### Table of mean nearest-neighbour distance, formation energy and density for crystals of space group P3m1

This table lists the mean nearest-neighbour distance, formation energy and density of 10 crystals of space group P3m1, as calculated with PBE+D3(BJ) in GPAW 26.7.0. The column for mean atomic mass is derived from the formula alone.

| crystal | mean atomic mass (u) | mean nearest-neighbour distance (Å) | formation energy (eV/atom) | density (g/cm³) |
|---|---|---|---|---|
| TiTaSnS6 | 59.99 | 2.4836 | -1.0135 | 5.1 |
| In4TeSeS2 | 91.25 | 2.6423 | -0.4667 | 5.3 |
| NbWMo2S8 | 60.43 | 2.4171 | -1.0358 | 5.7 |
| NbReSeS3 | 75.71 | 2.4446 | -0.7194 | 6.8 |
| Ga2Au2TeSe3 | 112.24 | 2.5226 | -0.0719 | 7.0 |
| ZrAg2WS4 | 77.38 | 2.4638 | -0.7276 | 7.1 |
| AgAuIBr | 127.91 | 2.8185 | -0.1974 | 7.4 |
| NbW2MoSe8 | 99.03 | 2.5454 | -0.6583 | 8.2 |
| NbPt2Te4S2 | 117.51 | 2.6046 | -0.4388 | 8.7 |
| Ta2W2Te3Se5 | 125.60 | 2.6309 | -0.4702 | 9.5 |

Crystals with a higher formation energy mostly have a higher mean atomic mass as well. Against the tendency, Ga2Au2TeSe3 has a higher formation energy than Ta2W2Te3Se5 (-0.0719 eV/atom against -0.4702 eV/atom) and still a mean atomic mass that is lower, 112.24 u against 125.60 u.

Averaged over the 6 crystals that contain sulfur, the formation energy is -0.7336 eV/atom. For the rest it is -0.3494 eV/atom. The highest formation energy in the table belongs to Ga2Au2TeSe3 (-0.0719 eV/atom), the lowest to NbWMo2S8 (-1.0358 eV/atom).